On the band gaps of crystals that contain cadmium

The table below lists the band gaps of 12 crystals that contain cadmium, as calculated with r2SCAN in Quantum ESPRESSO. Relaxation of the crystal structures had been carried out beforehand with PBE. No calculation was needed for the mean atomic mass, which was derived from the formula of each crystal.

| crystal | band gap (eV) | mean atomic mass (u) |
|---|---|---|
| CdS (zinc blende) | 1.3 | 72.2 |
| BaCd3O4 (Pm-3m) | 0.0 | 67.3 |
| CdHgS2 (P3m1) | 0.4 | 94.3 |
| CdF2 (fluorite) | 3.4 | 50.1 |
| MgCd3F8 (Immm) | 4.0 | 42.8 |
| CdPdO2 (Pmna) | 1.1 | 62.7 |
| MnCd2NiS4 (P3m1) | 0.0 | 58.3 |
| Zn2CdS3 (P3m1) | 1.8 | 56.6 |
| ZnCdO2 (P4/mmm) | 0.0 | 52.4 |
| CdAl2O4 (spinel) | 3.1 | 32.9 |
| Zn4CdS5 (I-4m2) | 2.1 | 53.4 |
| Ca2Cd3Si (R-3m) | 0.0 | 74.2 |

On the whole, where the mean atomic mass was higher, the band gap was smaller. This tendency did not hold for CdS and ZnCdO2. Although CdS had the higher mean atomic mass (72.2 u against 52.4 u), its band gap of 1.3 eV was larger than the 0.0 eV of ZnCdO2.